## Calculated elastic constant C11 and lattice parameter a of crystals of space group P3m1 that contain sulfur

The entries in the table are the elastic constant C11 and lattice parameter a of 8 crystals of space group P3m1 that contain sulfur, computed with PBE+D3(BJ) in VASP 6.6.1.

| crystal | C11 (GPa) | a (Å) |
|---|---|---|
| HfTaSe3S | 125.23 | 3.5446 |
| ZrHfSeS3 | 135.66 | 3.6442 |
| PtSeS | 210.44 | 3.6763 |
| Sn3SeS5 | 121.63 | 3.6962 |
| Ga4Se3S | 96.78 | 3.7264 |
| Ga4Te3S | 76.99 | 3.9742 |
| In4Se3S | 64.40 | 3.9958 |
| In4TeSeS2 | 62.07 | 4.0370 |

The lattice parameter a ranges from 3.5446 Å for HfTaSe3S to 4.0370 Å for In4TeSeS2. As a rule, though not always, a crystal with a higher elastic constant C11 has a smaller lattice parameter a. PtSeS and HfTaSe3S show that the rule can fail. The elastic constant C11 is higher for PtSeS (210.44 GPa) than for HfTaSe3S (125.23 GPa), whereas the lattice parameter a is larger for PtSeS (3.6763 Å) than for HfTaSe3S (3.5446 Å).